Calculations with LDA, performed in SIESTA, provide the density of states near the Fermi level, maximum atomic spin moment and Fermi velocity of the 10 crystals of three elements gathered in the following table. The structures used here had previously been relaxed with PBE. The mean atomic mass is not a result of the calculations but follows directly from the chemical formula.

| crystal | structure | mean atomic mass (u) | DOS within 0.2 eV of the Fermi level (states/eV per atom) | max. spin moment of an atom (μB) | mean Fermi velocity (×10⁵ m/s) |
|---|---|---|---|---|---|
| FeCoPt2 | Cmmm | 126.23 | 1.00 | 2.95 | 3.16 |
| Fe2PdPt | Pmmm | 103.30 | 0.70 | 2.90 | 4.16 |
| Fe2CoPt | Immm | 91.43 | 1.05 | 2.81 | 2.61 |
| FeCoNi2 | Cmmm | 58.04 | 0.89 | 2.62 | 2.89 |
| VCuS2 | P-3m1 | 44.65 | 1.02 | 1.77 | 1.37 |
| AlCoCu2 | R3m | 53.25 | 0.74 | 0.95 | 3.05 |
| NiCuRh | Fmm2 | 75.05 | 1.47 | 0.55 | 2.55 |
| NiCuIr | Fmm2 | 104.82 | 1.38 | 0.47 | 2.68 |
| CoNiSn2 | Pmm2 | 88.76 | 0.63 | 0.34 | 2.89 |
| Ti2AlCo | R3m | 45.41 | 1.03 | 0.07 | 1.87 |

The highest density of states near the Fermi level in the table belongs to NiCuRh (1.47 states/eV per atom), and the lowest to CoNiSn2 (0.63 states/eV per atom). In most cases, a crystal with a higher Fermi velocity than another has a lower density of states near the Fermi level.

Not every pair follows this pattern. Although NiCuIr has a higher Fermi velocity than VCuS2, 2.68 ×10⁵ m/s versus 1.37 ×10⁵ m/s, its density of states near the Fermi level of 1.38 states/eV per atom is higher than that of VCuS2, which is 1.02 states/eV per atom. The mean density of states near the Fermi level is 1.15 states/eV per atom among the 4 crystals that contain copper and 0.88 states/eV per atom among the remaining ones.